**Table of density of states near the Fermi level and mean nearest-neighbour distance for films that contain tantalum**

Calculations with r2SCAN in VASP gave the density of states near the Fermi level and mean nearest-neighbour distance shown here for 12 films that contain tantalum.

| crystal | crystal structure | film | DOS within 0.2 eV of the Fermi level (states/eV per atom) | mean nearest-neighbour distance (Å) |
|---|---|---|---|---|
| TaNbSe8(100) | P422 | 17.6 Å | 0.3 | 2.570 |
| TaNb2CN2(110) | I4mm | 8.8 Å | 0.4 | 2.139 |
| TaN(11-20) | WC type | 7.3 Å | 0.5 | 2.144 |
| TaW2Mo2(100) | C2/m | 19.4 Å | 0.6 | 2.684 |
| TaWN2(100) | Imm2 | 5.8 Å | 0.6 | 2.098 |
| Ta3WN4(100) | Imm2 | 4.4 Å | 0.7 | 2.099 |
| TaW3Si8(001) | C2/m | 4.0 Å | 0.8 | 2.511 |
| Ta2MoCN2(010) | Amm2 | 4.5 Å | 0.9 | 1.977 |
| TaWMo3(010) | Cm | 6.7 Å | 0.9 | 2.677 |
| TaWMo(100) | Fmm2 | 7.9 Å | 0.9 | 2.616 |
| TaRu3(111) | Cu3Au type | 8.9 Å | 1.0 | 2.627 |
| TaVRu2(110) | P4/mmm | 4.1 Å | 1.2 | 2.537 |

Between mean nearest-neighbour distance and density of states near the Fermi level there is no evident correlation here. Across the table, the mean nearest-neighbour distance ranges from 1.977 Å for Ta2MoCN2(010) to 2.684 Å for TaW2Mo2(100).